Calculations with revTPSS in VASP 6.6.1 supplied the effective hole mass, effective electron mass and band gap shown for the 7 crystals of three elements in this table. The crystal structures used here had been relaxed beforehand with PBE+D3(BJ). The column of mean atomic masses is derived from the formulas and is independent of the calculations.

```
crystal   structure  hole mass (mₑ)  electron mass (mₑ)  mean atomic mass (u)  band gap (eV)
MgSn5O6          Pm            0.96               0.376                  59.5          0.544
ZnSnO2         P4mm            0.84               0.429                  54.0          0.664
TaSbCl8        Cmmm            0.81               0.597                  58.6          1.093
HfPtS4         P2/m            0.56               0.426                  83.6          0.696
Bi4TeS5        C2/m            0.35               0.190                 112.4          0.680
Ga3InSe4       P3m1            0.20               0.103                  80.0          0.712
GaInSe2         R3m            0.15               0.087                  85.6          0.447
```

Of the crystals in the table, TaSbCl8 has the largest effective electron mass, at 0.597 mₑ, and GaInSe2 has the smallest, at 0.087 mₑ. On the whole, the effective hole mass follows the effective electron mass. Where the effective electron mass is larger, the effective hole mass is usually larger too. Compare TaSbCl8 with MgSn5O6. The former has the larger effective electron mass, 0.597 mₑ against 0.376 mₑ, but its effective hole mass is smaller, 0.81 mₑ against 0.96 mₑ.